The table lists the minimum direct gaps of 16 crystals that contain sulfur, calculated with PBE+D3(BJ) in Quantum ESPRESSO. These calculations started from structures that had already been relaxed with PBE. Unlike the other columns, the mean atomic mass was obtained from the formula alone.

| crystal | structure | mean atomic mass (u) | minimum direct gap (eV) |
|---|---|---|---|
| Cd7Se5S2 | R3m | 88.99 | 0.48 |
| Zn5Te2SeS2 | I-4m2 | 72.52 | 0.91 |
| ZnS | R3m | 48.72 | 2.03 |
| CuHgSBr | Pmma | 94.03 | 0.49 |
| Be4Se3S | P-43m | 38.13 | 2.60 |
| CsAgH4SO5 | Cm | 29.74 | 3.36 |
| Zn2SeS | P6_3mc | 60.45 | 1.35 |
| NaS | P6_3/mmc | 27.52 | 1.23 |
| MgCdSeS | P3m1 | 61.94 | 1.35 |
| ZnS | P6_3mc | 48.72 | 2.04 |
| Mg2SO | P4/mmm | 24.17 | 3.07 |
| MgCd2Te2S | Imm2 | 89.40 | 0.86 |
| NaS | P-62m | 27.52 | 1.68 |
| Zn3CdSeS3 | Amm2 | 60.46 | 1.00 |
| ZnS | zinc blende | 48.72 | 2.01 |
| Li2SO4 | P2_1/c | 15.71 | 6.15 |

Of all entries, the minimum direct gap of Li2SO4 was largest (6.15 eV), and that of Cd7Se5S2 was smallest (0.48 eV). As a tendency, the mean atomic mass was lower for crystals with a larger minimum direct gap. ZnS (R3m) and NaS (P6_3/mmc) did not follow this tendency. ZnS (R3m) had the larger minimum direct gap of the two (2.03 eV against 1.23 eV), but its mean atomic mass of 48.72 u was higher than the 27.52 u of NaS (P6_3/mmc). Of the entries, 3 contain oxygen. Their mean minimum direct gap was 4.19 eV, compared with 1.39 eV for the others.